Density of states near the Fermi level and Fermi velocity of crystals with the fluorite structure

For 10 crystals with the fluorite structure, density of states near the Fermi level and Fermi velocity were calculated with PBE, using CP2K. The table gives the results. Before these calculations, all structures had been relaxed with PBEsol. The mean atomic mass is not a calculated result. It follows from the formula.

```
crystal  mean atomic mass (u)  DOS within 0.2 eV of the Fermi level (states/eV per atom)  mean Fermi velocity (×10⁵ m/s)
NbO2                    41.63                                                      1.143                             1.9
TiH2                    16.63                                                      0.565                             1.9
CrH2                    18.00                                                      0.492                             3.6
CoW2                   142.20                                                      1.433                             3.7
RuGe2                   82.11                                                      0.802                             4.6
RhO2                    44.97                                                      0.460                             4.6
ScH2                    15.66                                                      0.231                             5.7
NiSi2                   38.29                                                      0.296                             6.6
LuH2                    59.00                                                      0.189                             7.3
CoSi2                   38.37                                                      0.341                             7.5
```

Mostly, the density of states near the Fermi level is lower in crystals whose Fermi velocity is higher. The tendency does not always hold. For CoW2, the Fermi velocity is higher than for TiH2 (3.7 ×10⁵ m/s against 1.9 ×10⁵ m/s), and still its density of states near the Fermi level is higher (1.433 states/eV per atom against 0.565 states/eV per atom).